**Table: Young's modulus and elastic constant C11 of crystals that contain scandium**

I've put the Young's modulus and elastic constant C11 of 17 crystals that contain scandium into the table below. The figures come from LDA calculations run in CP2K. The mean atomic masses come straight from the chemical formulae rather than from the calculations.

| crystal | structure | mean atomic mass (u) | Young's modulus (GPa) | C11 (GPa) |
|---|---|---|---|---|
| ScGaN2 | P4/mmm | 36 | 361.8 | 451 |
| Sc2Se3 | P-3m1 | 65 | 32.5 | 108 |
| YScAs2 | P4/mmm | 71 | 144.9 | 166 |
| YScP2 | P4/mmm | 49 | 166.1 | 188 |
| ScAlN2 | P4/mmm | 25 | 445.6 | 512 |
| ScBiTe2S | R3m | 108 | 73.8 | 95 |
| ScS | rock salt | 39 | 169.0 | 305 |
| Sc2Se3 | R-3m | 65 | 58.3 | 111 |
| ScSb3Te2Se4 | R3m | 98 | 62.5 | 92 |
| Sc2Te2Se | R3m | 85 | 52.0 | 91 |
| Sc3InB | Pm-3m | 52 | 140.1 | 168 |
| Sc2AlN3 | I-4m2 | 26 | 149.8 | 281 |
| ScBSe3 | I-4m2 | 59 | 115.2 | 155 |
| ScAlIn2O6 | P-6m2 | 40 | 200.6 | 292 |
| ScGeBiTe4 | R3m | 120 | 67.3 | 85 |
| ScInGeTe4 | R3m | 106 | 27.7 | 72 |
| Sc3PbB | Pm-3m | 71 | 175.1 | 211 |

The Young's modulus ranges from 27.7 GPa for ScInGeTe4 up to 445.6 GPa for ScAlN2. There is a general tendency for the Young's modulus to be higher where the elastic constant C11 is higher. Take Sc2Se3 (P-3m1) and ScGeBiTe4, which do not fit: the elastic constant C11 of Sc2Se3 (P-3m1) is higher (108 GPa, against 85 GPa for ScGeBiTe4), whilst its Young's modulus is lower (32.5 GPa, against 67.3 GPa). Comparing Sc2Se3 (R-3m) with ScBiTe2S turns up another exception. The elastic constant C11 of Sc2Se3 (R-3m) is higher at 111 GPa, against 95 GPa for ScBiTe2S, whereas its Young's modulus is lower, at 58.3 GPa against 73.8 GPa.